For 10 crystals of space group Pmm2, the table gives formation energy, density and mean nearest-neighbour distance. Everything in it was computed with PBE in the unnamed code. The mean atomic mass column comes straight from the formula, not from the calculations.

| crystal | formation energy (eV/atom) | density (g/cm³) | mean atomic mass (u) | mean nearest-neighbour distance (Å) |
|---|---|---|---|---|
| MgZn2O3 | -1.81 | 4.6 | 33.84 | 1.9919 |
| SnGeSiC | 0.43 | 5.1 | 57.86 | 2.1255 |
| Ba2ZrTiO6 | -3.19 | 5.9 | 50.97 | 2.1496 |
| Nb3Co2Ni2Si5 | -0.38 | 6.1 | 54.53 | 2.3919 |
| AlInAsP | -0.38 | 4.1 | 61.92 | 2.4759 |
| Hf5Ta3Si8 | -0.36 | 10.0 | 103.75 | 2.6475 |
| IrRu11 | -0.02 | 13.1 | 108.67 | 2.6548 |
| ZrHf4Ta3Si8 | -0.37 | 9.6 | 98.29 | 2.6676 |
| ZnCd2Pd | -0.21 | 9.2 | 99.16 | 2.8195 |
| AlAg6Sn | -0.03 | 9.0 | 99.11 | 2.9022 |

At the top end for formation energy is SnGeSiC with 0.43 eV/atom. At the bottom is Ba2ZrTiO6 with -3.19 eV/atom. Going up in mean atomic mass, the formation energy mostly goes up as well: a higher mean atomic mass tends to come with a higher formation energy. Hf5Ta3Si8 doesn't fit that tendency. Its mean atomic mass is higher than that of SnGeSiC (103.75 u against 57.86 u), yet its formation energy is lower (-0.36 eV/atom against 0.43 eV/atom).